## Net spin moment per atom, density of states near the Fermi level and work function of films with (100) faces that contain nickel

The 9 films with (100) faces that contain nickel in the table come with their net spin moment per atom, density of states near the Fermi level and work function. These are PBEsol results from SIESTA 5.4.2. The geometries come from an earlier relaxation with PBE.

```
crystal         crystal structure                    film  net moment per atom (μB)  DOS within 0.2 eV of the Fermi level (states/eV per atom)  work function (eV)
BaCoNiAs2(100)              I-4m2                   4.0 Å                      0.19                                                       0.78                4.22
MnFeNi2(100)                I-4m2                   3.6 Å                      2.13                                                       1.06                3.73
Fe3Ni2(100)                  C2/m                  11.6 Å                      1.89                                                       1.06                4.44
Fe2Ni3(100)                  C2/m                   7.2 Å                      1.51                                                       1.12                4.21
NiPt2Mo(100)                    –  9 Å, Ni at the surface                      0.01                                                       1.18                4.84
FeNi3(100)                 I4/mmm                   5.3 Å                      1.27                                                       1.24                4.56
Ni3Pt2(100)                  C2/m                  11.2 Å                      0.61                                                       1.65                5.12
NiPt(100)                    C2/m                  13.1 Å                      0.57                                                       1.67                5.37
Ni3Pt(100)                   C2/m                   8.5 Å                      0.64                                                       1.72                5.30
```

The density of states near the Fermi level ranges from 0.78 states/eV per atom for BaCoNiAs2(100) to 1.72 states/eV per atom for Ni3Pt(100). Where the work function is larger, the density of states near the Fermi level is usually higher too. BaCoNiAs2(100) and MnFeNi2(100) go against this tendency. BaCoNiAs2(100) has the larger work function (4.22 eV against 3.73 eV), but its density of states near the Fermi level is lower (0.78 states/eV per atom against 1.06 states/eV per atom). The mean density of states near the Fermi level is 1.55 states/eV per atom for the 4 crystals that contain platinum. It is 1.05 states/eV per atom for all other entries.